GPAW calculations with PBE gave the density of states near the Fermi level, band gap and elastic constant C13 of the 7 crystals of space group P-3m1 in the table.

```
crystal    DOS within 0.2 eV of the Fermi level (states/eV per atom)  band gap (eV)  C13 (GPa)
CaV2As2                                                          0.5            0.0      46.32
KIn2AgSe2                                                        0.2            0.0      26.53
Ta2VC3                                                           0.4            0.0     200.30
HfTa2C3                                                          0.3            0.0     178.03
Ni2Ge3                                                           0.5            0.0     103.40
CoCu                                                             0.5            0.0      94.97
Hf2TiC3                                                          0.1            0.0     134.81
```

The elastic constant C13 ranges from 26.53 GPa for KIn2AgSe2 to 200.30 GPa for Ta2VC3. The table shows no clear relation between elastic constant C13 and density of states near the Fermi level. If the table is split, the 3 crystals that contain carbon come to a mean elastic constant C13 of 171.05 GPa, the rest to 67.81 GPa.